# Crystals of space group Imm2: calculated mean nearest-neighbour distance, minimum direct gap, formation energy and density

I ran PBEsol calculations in GPAW for 11 crystals of space group Imm2, and the table below gives the mean nearest-neighbour distance, minimum direct gap, formation energy and density that came out of them.

| crystal | mean nearest-neighbour distance (Å) | minimum direct gap (eV) | formation energy (eV/atom) | density (g/cm³) |
|---|---|---|---|---|
| LaYAl2O6 | 1.9829 | 4.1 | −3.37 | 5.953 |
| HfSiO4 | 1.7093 | 4.9 | −2.97 | 3.138 |
| BaTi2SnO6 | 1.9887 | 1.8 | −2.76 | 5.851 |
| HfWSi2O8 | 1.8098 | 0.2 | −2.54 | 7.684 |
| Zn5SeS4 | 2.3277 | 1.8 | −0.79 | 4.484 |
| Mg2Hg3Te5 | 2.7955 | 0.4 | −0.42 | 6.289 |
| Mg2CdWSe6 | 2.4645 | 0.3 | −0.41 | 4.566 |
| Al4GaAs5 | 2.4609 | 1.4 | −0.41 | 3.990 |
| Al2In3As5 | 2.5193 | 0.4 | −0.29 | 4.966 |
| B3SbP2 | 1.9943 | 0.7 | −0.11 | 4.483 |
| AlInBAs3 | 2.3354 | 0.2 | 0.01 | 4.956 |

The formation energy tends to move opposite to the minimum direct gap, in the sense that crystals whose minimum direct gap is larger mostly have a lower formation energy. Not every pair fits, though. B3SbP2 has a minimum direct gap of 0.7 eV and HfWSi2O8 one of 0.2 eV, so B3SbP2 is the one with the larger minimum direct gap, and still its formation energy of −0.11 eV/atom is higher than the −2.54 eV/atom of HfWSi2O8.